**Table of surface energy, mean nearest-neighbour distance, density of states near the Fermi level and band gap for films that contain indium**

For 9 films that contain indium I calculated the surface energy, mean nearest-neighbour distance, density of states near the Fermi level and band gap with PBEsol, using Quantum ESPRESSO, and collected the results below.

```
crystal        crystal structure    film  surface energy (J/m²)  mean nearest-neighbour distance (Å)  DOS within 0.2 eV of the Fermi level (states/eV per atom)  band gap (eV)
ScInCu2(110)             Heusler   4.5 Å                    1.5                                 2.66                                                      0.653          0.000
BaIn4(100)                I4/mmm   4.9 Å                    0.6                                 3.11                                                      0.786          0.000
InPd3(100)                I4/mmm   8.2 Å                    1.6                                 2.73                                                      0.567          0.000
InN(110)               rock salt   9.8 Å                    1.7                                 2.25                                                      0.142          0.000
In2AsP(11-20)               R-3m   5.9 Å                    0.8                                 2.71                                                      0.774          0.000
Sc2In(11-20)            P6_3/mmc   7.5 Å                    1.3                                 2.96                                                      1.404          0.000
ScIn3(111)            Cu3Au type  10.3 Å                    0.7                                 3.07                                                      0.546          0.000
InAg(11-20)              WC type   9.5 Å                    0.6                                 2.81                                                      0.344          0.000
Li5In4(11-20)              P-3m1   9.4 Å                    0.7                                 2.85                                                      0.334          0.000
```

Crystals with a higher surface energy mostly have a smaller mean nearest-neighbour distance, though not in every case. This does not hold for Sc2In(11-20) and InAg(11-20), though: the surface energy of Sc2In(11-20) is higher (1.3 J/m² compared with 0.6 J/m²), yet its mean nearest-neighbour distance is larger than that of InAg(11-20) (2.96 Å compared with 2.81 Å). Of all the crystals here, InN(110) has the smallest mean nearest-neighbour distance, 2.25 Å, and BaIn4(100) the largest, 3.11 Å.